# Calculated volume per atom, density and formation energy of crystals that contain antimony

The following table gives the volume per atom, density and formation energy of 9 crystals that contain antimony. Every value in it was calculated with r2SCAN in the unnamed code.

| crystal | structure | volume per atom (Å³) | density (g/cm³) | formation energy (eV/atom) |
|---|---|---|---|---|
| LaSb2 | Cmce | 31.2 | 6.792 | -1.0271 |
| Ga2In5Sb7 | R3m | 33.4 | 5.558 | -0.2220 |
| AlBSb2 | R3m | 23.7 | 4.920 | 0.2383 |
| ZnGeSb2 | I-42d | 28.5 | 5.565 | -0.0518 |
| AlGa2InSbAs3 | Cm | 25.6 | 5.081 | -0.4040 |
| Ga6Sb2AsP3 | C2 | 23.3 | 4.925 | -0.3560 |
| AlGa2Sb3 | P3m1 | 29.0 | 5.067 | -0.2430 |
| YPtSb | half-Heusler | 23.8 | 9.440 | -1.3686 |
| LaZnAuSb2 | P3m1 | 27.9 | 7.684 | -0.6930 |

As a rough rule, the higher the formation energy, the lower the density, with some exceptions. Not every pair fits. For ZnGeSb2 and Ga6Sb2AsP3 the formation energy is -0.0518 eV/atom and -0.3560 eV/atom, the density 5.565 g/cm³ and 4.925 g/cm³, so ZnGeSb2 has the higher density in spite of its higher formation energy.

If we sort the table by formation energy, YPtSb comes at one end with -1.3686 eV/atom and AlBSb2 at the other with 0.2383 eV/atom. Splitting the table into the 3 crystals that contain aluminium and the rest, I find mean values of formation energy of -0.1362 eV/atom and -0.6198 eV/atom.